For 8 crystals of space group P3m1, the table gives the band gaps as obtained from HSE06 calculations carried out with VASP 6.6.1. These calculations start from structures relaxed with r2SCAN, not with the method used for the properties themselves. The column with the mean atomic mass is taken from the formula of each crystal rather than computed.

```
crystal      band gap (eV)  mean atomic mass (u)
Al3P2N                 0.9                    26
Ga4AsN3                0.0                    49
Zn3TeS2                1.3                    65
Ga2SbAs                0.0                    84
Al2In4Sb5P             0.0                    96
BeCd5Te4Se2            1.1                   103
ZnCd3Te4               1.6                   114
Zn2CdHg3Te6            0.6                   134
```

The band gap does not follow the mean atomic mass in any recognisable way here. Averaged over the 4 crystals that contain tellurium, the band gap is 1.2 eV. For the remaining crystals the mean is 0.2 eV.